# Work function and density of states near the Fermi level across a set of films with (110) faces

Below, work function and density of states near the Fermi level for 7 films with (110) faces. All of it was calculated in GPAW 26.7.0 at the r2SCAN level. Structure relaxation was done first, with PBE, and the values here build on those structures.

| crystal | crystal structure | film | work function (eV) | DOS within 0.2 eV of the Fermi level (states/eV per atom) |
|---|---|---|---|---|
| InSe(110) | rock salt | 4.2 Å | 5.1 | 0.442 |
| TaAlRu2(110) | P4/mmm | 8.8 Å | 4.7 | 0.540 |
| MoGe2(110) | I4/mmm | 11.8 Å | 4.3 | 0.617 |
| Mo6C5(110) | C2/m | 13.3 Å | 3.9 | 0.551 |
| Ca2Li(110) | – | 7 Å, Ca at the surface | 3.7 | 1.392 |
| NaYInAg(110) | – | 8 Å, In at the surface | 3.4 | 0.655 |
| YGe(110) | Cmcm | 12.0 Å | 2.4 | 0.588 |

The highest density of states near the Fermi level belongs to Ca2Li(110), at 1.392 states/eV per atom, and the lowest density of states near the Fermi level to InSe(110), at 0.442 states/eV per atom. A larger work function usually comes with a lower density of states near the Fermi level here, with some exceptions. Ca2Li(110) breaks this: its work function is larger than that of YGe(110), 3.7 eV against 2.4 eV, yet its density of states near the Fermi level is higher, 1.392 states/eV per atom against 0.588 states/eV per atom.